### Table of Grüneisen parameter and band gap across crystals that contain beryllium

Using PBEsol in Quantum ESPRESSO 7.5, we computed the Grüneisen parameter and band gap of 14 crystals that contain beryllium. The table summarizes what came out. The mean atomic mass in the table is not a calculated result. It follows directly from the formula.

\begin{tabular}{lrrrr}
\hline
crystal & structure & Grüneisen parameter at 300 K & band gap (eV) & mean atomic mass (u) \\
\hline
BeO & P4\_2/mnm & 0.879 & 7.101 & 12.5 \\
Be2SeS & P-4m2 & 0.846 & 2.292 & 32.3 \\
Zn3BeSe4 & P-43m & 0.841 & 1.860 & 65.1 \\
Be3CdTe4 & P-43m & 0.872 & 1.740 & 81.2 \\
Be2TeSe & P-4m2 & 0.884 & 1.674 & 56.1 \\
Be5Pt & F-43m & 1.588 & 0.156 & 40.0 \\
Ti2BeRu & P4/mmm & 1.465 & 0.000 & 51.5 \\
BeCu & CsCl type & 1.722 & 0.000 & 36.3 \\
HfBe & CsCl type & 1.219 & 0.000 & 93.8 \\
Be2B & antifluorite & 1.103 & 0.000 & 9.6 \\
BeNi & CsCl type & 1.551 & 0.000 & 33.9 \\
BePd & CsCl type & 1.930 & 0.000 & 57.7 \\
BeAlNi2 & Heusler & 1.731 & 0.000 & 38.3 \\
Be5Pd & F-43m & 1.507 & 0.000 & 25.2 \\
\hline
\end{tabular}

- The table shows an inverse tendency between band gap and Grüneisen parameter. A larger band gap mostly comes with a smaller Grüneisen parameter.
- When Be5Pt and Be2B are compared, the tendency is reversed: Be5Pt has the larger band gap, 0.156 eV against 0.000 eV, yet its Grüneisen parameter is larger, 1.588 against 1.103.
- Of the crystals listed, BePd has the largest Grüneisen parameter (1.930) and Zn3BeSe4 has the smallest Grüneisen parameter (0.841).
- Group the rows into the 3 crystals that contain selenium and the rest. The first group has a mean Grüneisen parameter of 0.857, the second a mean of 1.415.